# Density and mean nearest-neighbour distance for crystals that contain oxygen: calculated values

The table below gives the density and mean nearest-neighbour distance of 11 crystals that contain oxygen, as calculated with PET-OMat-S in UPET 0.3.1. The mean atomic mass in the table was not calculated but follows from the formula of each crystal.

```
crystal            mean atomic mass (u)  density (g/cm³)  mean nearest-neighbour distance (Å)
PtRhO4 (Cmmm)                        60              9.1                                 1.99
Mn3Au3O8 (R32)                       63              7.9                                 2.01
VRuO3 (R3c)                          40              6.3                                 2.03
FeNiO2 (Imma)                        37              6.1                                 2.14
SrEuTi2O6 (I-42m)                    43              5.9                                 2.10
HfO2 (P3_121)                        70              4.7                                 1.95
Sr3Mn2O8 (R-3m)                      39              4.5                                 1.89
TiWO5 (Pmc2_1)                       45              4.4                                 1.81
NaScO2 (R-3m)                        25              3.5                                 2.23
NaO (P-62m)                          19              2.5                                 1.96
Zr2SiGeO8 (R3m)                      34              2.3                                 1.73
```

The density is highest for PtRhO4 (9.1 g/cm³) and lowest for Zr2SiGeO8 (2.3 g/cm³). The density and the mean atomic mass broadly rise together: the crystals with a higher density mostly have a higher mean atomic mass. Against this tendency, FeNiO2 has a higher density than TiWO5 (6.1 g/cm³ against 4.4 g/cm³) and still a lower mean atomic mass (37 u against 45 u). The heavier atoms of TiWO5 would by themselves give a higher density. This is outweighed, however, by a volume per atom of 16.80 Å³, against 10.02 Å³ for FeNiO2, and since density is mean atomic mass divided by volume per atom, TiWO5 ends up the less dense of the two.